**Computed values of mean nearest-neighbour distance and surface energy for films with (11-20) faces**

For 10 films with (11-20) faces, the mean nearest-neighbour distance and surface energy were calculated with EAM, using LAMMPS. The results are given in the table below.

| crystal | crystal structure | film | mean nearest-neighbour distance (Å) | surface energy (J/m²) |
|---|---|---|---|---|
| Co2Ni3Cu2(11-20) | R3m | 5.0 Å | 2.47 | 2.009 |
| CoCu2(11-20) | CdI2 type | 3.7 Å | 2.47 | 1.940 |
| AlNi(11-20) | R-3m | 4.1 Å | 2.49 | 1.807 |
| FeNiPt(11-20) | P3m1 | 4.0 Å | 2.50 | 2.541 |
| Ni4PdPt2(11-20) | R3m | 4.0 Å | 2.51 | 2.188 |
| AlCoAg(11-20) | P3m1 | 4.2 Å | 2.57 | 1.383 |
| Al2CuAg(11-20) | R3m | 7.2 Å | 2.66 | 1.219 |
| AuPd(11-20) | R-3m | 8.6 Å | 2.70 | 1.429 |
| Ag3Au(11-20) | R-3m | 5.9 Å | 2.76 | 1.091 |
| MgZr(11-20) | R-3m | 6.1 Å | 2.98 | 1.415 |

Although the mean nearest-neighbour distance of AlNi(11-20) (2.49 Å) is close to that of FeNiPt(11-20) (2.50 Å), their surface energy differs clearly: 1.807 J/m² against 2.541 J/m². As a general tendency, the surface energy is lower where the mean nearest-neighbour distance is larger. One exception concerns FeNiPt(11-20) and CoCu2(11-20). The mean nearest-neighbour distance is larger for FeNiPt(11-20) (2.50 Å) than for CoCu2(11-20) (2.47 Å), while the surface energy of FeNiPt(11-20), at 2.541 J/m², is higher than that of CoCu2(11-20), at 1.940 J/m².